Here we look at 10 crystals that contain tantalum. The table shows their Fermi velocity and density of states near the Fermi level. We calculated these values with revPBE, using FLEUR MaX-R8.1. Keep in mind how the structures were prepared. They were relaxed earlier with PBE. The average atomic mass is given for reference. It follows from the formula of each crystal.

```
crystal	structure	mean Fermi velocity (×10⁵ m/s)	mean atomic mass (u)	DOS within 0.2 eV of the Fermi level (states/eV per atom)
TiTaSi2	Pmmm	5.00	71.25	0.550
TaAl	Cmmm	5.65	103.97	0.360
TaSi	Cmmm	8.22	104.52	0.414
TaCu	P4/mmm	4.92	122.25	0.897
TaNb2	Fmmm	4.62	122.25	1.460
TaGe	zinc blende	3.72	126.79	0.835
TaSnPbC	P3m1	4.42	129.72	0.620
TaCoIrRu	Pmmm	3.85	133.29	0.848
TiTa3	Cmmm	3.32	147.68	1.660
TaW	CsCl type	6.76	182.39	0.731
```

The Fermi velocity and the density of states near the Fermi level tend to move in opposite directions. Where the Fermi velocity is higher, the density of states near the Fermi level is usually lower. A few crystals may not follow this. Take TaNb2 and TaGe as a counterexample. Their Fermi velocity values are 4.62 ×10⁵ m/s and 3.72 ×10⁵ m/s. Their density of states near the Fermi level values are 1.460 states/eV per atom and 0.835 states/eV per atom. So TaNb2 has the higher Fermi velocity, but its density of states near the Fermi level is higher. TaCu and TaSnPbC give a further exception. Look first at the Fermi velocity. TaCu has 4.92 ×10⁵ m/s, and TaSnPbC has 4.42 ×10⁵ m/s. Now look at the density of states near the Fermi level. TaCu has 0.897 states/eV per atom, and TaSnPbC has 0.620 states/eV per atom. So the density of states near the Fermi level of TaCu is higher, even though its Fermi velocity is higher. The Fermi velocity is highest for TaSi. Its value is 8.22 ×10⁵ m/s. The Fermi velocity is lowest for TiTa3. Its value is 3.32 ×10⁵ m/s.